Calculated electron affinity, ionisation energy and mean nearest-neighbour distance of films with (100) faces

Table contents: electron affinity, ionisation energy and mean nearest-neighbour distance of 9 films with (100) faces, from PBEsol calculations performed with the unnamed code.

```
crystal            crystal structure                    film  electron affinity (eV)  ionisation energy (eV)  mean nearest-neighbour distance (Å)
ZnBeGeSnP4(100)                  I-4                  10.8 Å                    4.83                    4.90                                 2.25
PaSb2(100)                         –  9 Å, Sb at the surface                    4.26                    4.35                                 3.01
Sr2Fe2Se2OF2(100)             I4/mmm                   4.0 Å                    4.21                    4.29                                 2.29
TiWO4(100)                      Imm2                   6.0 Å                    3.96                    4.04                                 1.83
In5Bi2P3(100)                  I-4m2                   4.4 Å                    3.73                    4.36                                 2.57
Ga3Bi2P(100)                    Imm2                   4.2 Å                    3.72                    4.69                                 2.44
Li3PS4(100)                    I-42m                  13.9 Å                    3.63                    5.72                                 2.17
PbClF(100)                    P4/nmm                   8.1 Å                    2.94                    6.74                                 2.52
LaTaO4(100)                    I-4m2                   4.0 Å                    2.47                    6.62                                 1.97
```

Among the listed crystals, ionisation energy is highest for PbClF(100) (6.74 eV) and lowest for TiWO4(100) (4.04 eV). In most cases the ionisation energy is lower where the electron affinity is larger. Compared with TiWO4(100), ZnBeGeSnP4(100) has a larger electron affinity (4.83 eV against 3.96 eV), while its ionisation energy is higher (4.90 eV against 4.04 eV).